PBE calculations in GPAW gave the Fermi velocity, density and volume per atom listed here for 10 crystals of space group P4/nmm. No calculation is needed for the mean atomic mass: the formula gives it.

<table>
<tr><th>crystal</th><th>mean Fermi velocity (×10⁵ m/s)</th><th>density (g/cm³)</th><th>volume per atom (Å³)</th><th>mean atomic mass (u)</th></tr>
<tr><td>VN</td><td>4.47</td><td>6.12</td><td>8.812</td><td>32</td></tr>
<tr><td>TiNi</td><td>1.95</td><td>6.46</td><td>13.702</td><td>53</td></tr>
<tr><td>FeNi</td><td>3.08</td><td>8.37</td><td>11.357</td><td>57</td></tr>
<tr><td>TiGe</td><td>4.31</td><td>6.04</td><td>16.576</td><td>60</td></tr>
<tr><td>ZrS</td><td>5.27</td><td>5.72</td><td>17.893</td><td>62</td></tr>
<tr><td>PdSi</td><td>7.06</td><td>7.68</td><td>14.549</td><td>67</td></tr>
<tr><td>TiAg</td><td>3.72</td><td>7.41</td><td>17.456</td><td>78</td></tr>
<tr><td>NbCu</td><td>3.07</td><td>8.38</td><td>15.503</td><td>78</td></tr>
<tr><td>TiAu</td><td>4.11</td><td>11.80</td><td>17.232</td><td>122</td></tr>
<tr><td>Bi</td><td>11.18</td><td>9.95</td><td>34.865</td><td>209</td></tr>
</table>

TiAu has the highest density in the table, 11.80 g/cm³, and ZrS the lowest, 5.72 g/cm³. Where the mean atomic mass is higher, the density tends to be higher too. Compare ZrS and TiNi: the mean atomic mass is 62 u against 53 u, so higher for ZrS, but the density of ZrS, 5.72 g/cm³, is lower than the 6.46 g/cm³ of TiNi. ZrS is less dense than TiNi although its atoms are heavier, because they take up more room: 17.893 Å³ per atom against 13.702 Å³. With PBE, volumes usually come out slightly above measured ones, densities slightly below.